# Calculated maximum gap near the Fermi level and distance to the site's neighbours of point defects in crystals that contain antimony

These are my rVV10 results from the unnamed code for 17 point defects in crystals that contain antimony, listing the maximum gap near the Fermi level and distance to the site's neighbours of each.

```
crystal       crystal structure                      defect  max. gap near the Fermi level (eV)  mean distance to neighbours (Å)
BiSbAs2O8                    Pm  Si-doped, cell of 36 atoms                                 2.8                           1.6498
YGe2SbTe5                  P3m1                    14.3% Pb                                 0.6                           3.2616
ScGe2SbTe5                 P3m1                    12.5% Li                                 0.6                           3.0126
GeSb2Te2S2                  R3m                    7.14% Cl                                 0.5                           3.1691
GeSb2S4                     R3m  Mg-doped, cell of 28 atoms                                 0.4                           2.6840
Bi2Sb2Te5S                   Cm  Cd-doped, cell of 30 atoms                                 0.4                           3.1206
Sb2Te3                     R-3m   B-doped, cell of 35 atoms                                 0.4                           3.1733
Sb2S3                      Pnma  Pd-doped, cell of 40 atoms                                 0.4                           2.4732
SbAs3Te6                 P2_1/m  Pb-doped, cell of 40 atoms                                 0.4                           3.1677
Bi2Sb2Te3Se3                R3m                     11.1% I                                 0.3                           3.2566
SnSb2Te2Se2                 R3m  Al-doped, cell of 28 atoms                                 0.3                           2.4514
GeSb2Te4                    R3m                    14.3% Mg                                 0.3                           2.8537
GeSb4Te6S                 P-3m1  Hg-doped, cell of 48 atoms                                 0.3                           3.1460
Ge2Sb2Te5                 P-3m1  Si-doped, cell of 36 atoms                                 0.3                           3.0497
SnSb2Te4                   R-3m   I-doped, cell of 28 atoms                                 0.3                           3.2592
GeSb2Te2Se2                 R3m  Pb-doped, cell of 28 atoms                                 0.3                           3.0593
Sb2TeSe2                    R3m  Si-doped, cell of 35 atoms                                 0.2                           2.9032
```

The distance to the site's neighbours tells you little about the maximum gap near the Fermi level in this table. I don't see a consistent pattern.